## A look at density of states near the Fermi level and maximum atomic spin moment in point defects in crystals that contain nickel

The following table brings together 11 point defects in crystals that contain nickel, with density of states near the Fermi level and maximum atomic spin moment for each, as calculated with LDA (VWN) in the program FLEUR. All values refer to crystal structures that were relaxed beforehand with PBEsol.

| crystal | crystal structure | defect | DOS within 0.4 eV of the Fermi level (states/eV per atom) | max. spin moment of an atom (μB) |
|---|---|---|---|---|
| MnNiSb | half-Heusler | 25% Cu | 0.37 | 3.7 |
| Co3NiSi4 | P4/mmm | 16.7% Fe | 0.70 | 0.8 |
| NiCu3Pt | R3m | 8.33% Mn | 0.82 | 3.5 |
| Fe3Ni8Pt | Pmmm | 12.5% Co | 0.91 | 2.8 |
| FeNiPt | P3m1 | 25% Ga | 1.03 | 2.6 |
| Fe2Ni3Pt3 | P4mm | 16.7% Au | 1.05 | 3.0 |
| LaNi5 | P6/mmm | 10% Zn | 1.05 | 0.0 |
| Fe5Ni3 | C222 | 20% Zn, +2% biaxial strain in the (001) plane | 1.06 | 2.5 |
| ScNi5 | P6/mmm | 10% Mn | 1.14 | 2.6 |
| FeNi6Pt | Fm-3m | Cu-doped, cell of 32 atoms | 1.22 | 2.9 |
| CoNiPt2 | Cmmm | 25% Fe | 1.31 | 2.9 |

Knowing the density of states near the Fermi level of a crystal here says little about its maximum atomic spin moment, as the two do not follow each other in any clear way. At one end of the range stands MnNiSb with 25% Cu, whose maximum atomic spin moment of 3.7 μB is the largest here. At the other end is LaNi5 with 10% Zn, with 0.0 μB. Taken as a group, the 6 crystals that contain platinum reach an average maximum atomic spin moment of 3.0 μB, whereas the rest average 1.9 μB. A near tie in density of states near the Fermi level (1.05 states/eV per atom for LaNi5 with 10% Zn, 1.06 states/eV per atom for Fe5Ni3 with 20% Zn) does not carry over to the maximum atomic spin moment, which is 0.0 μB for LaNi5 with 10% Zn and 2.5 μB for Fe5Ni3 with 20% Zn.